## Computed band gaps in a set of crystals of space group P-4m2

Calculations with r2SCAN in GPAW gave the band gaps of 7 crystals of space group P-4m2, which are collected in the table. Structural relaxation had been carried out earlier with PBEsol, not with the method of these calculations. Mean atomic masses follow from the formulas alone and are not part of the computed results.

```
crystal  mean atomic mass (u)  band gap (eV)
ScTaO4                     48            3.0
YTaO4                      56            2.8
InAlSb2                    96            1.0
In2SbAs                   107            0.0
LaTaO4                     64            2.4
Ga2SbAs                    84            0.3
Ge3Sn                      84            0.0
```

The band gap drops at each step of the series ScTaO4 3.0 eV, YTaO4 2.8 eV, LaTaO4 2.4 eV, in which one element descends its group. As a tendency, the crystals whose mean atomic mass is higher show a smaller band gap. Compared with Ge3Sn, InAlSb2 has a higher mean atomic mass, 96 u against 84 u. Its band gap, however, is larger: 1.0 eV against 0.0 eV. The 3 crystals that contain oxygen have a mean band gap of 2.7 eV. The others have a mean of 0.3 eV.